### Computed volume per atom, degree of spin polarisation near the Fermi level, net spin moment per atom and density of states near the Fermi level of crystals of space group P4/nmm

Each row is one of 8 crystals of space group P4/nmm. The columns hold volume per atom, degree of spin polarisation near the Fermi level, net spin moment per atom and density of states near the Fermi level. The values come from PBE calculations run in VASP. Whether all of these crystals can be made is not shown by these calculations. Some have never been made.

```
crystal  volume per atom (Å³)  degree of spin polarisation (%)  net moment per atom (μB)  DOS within 0.2 eV of the Fermi level (states/eV per atom)
LaVBN                    14.3                               37                       0.1                                                       0.70
FeSbAsS                  20.2                               39                       0.5                                                       0.63
TaMnP                    13.3                                5                       0.5                                                       0.51
FeS                      15.5                               42                       0.7                                                       0.93
InFeAsS                  19.9                               62                       0.8                                                       0.68
Mn2As                    13.7                               46                       1.7                                                       0.52
SmAuSi                   22.3                               77                       1.9                                                       2.74
SmRuSi                   20.5                               87                       2.0                                                       2.66
```

Where the density of states near the Fermi level is higher, the volume per atom is usually larger too. Compare LaVBN with FeSbAsS. The density of states near the Fermi level of LaVBN, 0.70 states/eV per atom, is higher than the 0.63 states/eV per atom of FeSbAsS. The volume per atom of LaVBN, 14.3 Å³, is smaller than the 20.2 Å³ of FeSbAsS. This goes against the tendency. The volume per atom ranges from 13.3 Å³ for TaMnP to 22.3 Å³ for SmAuSi.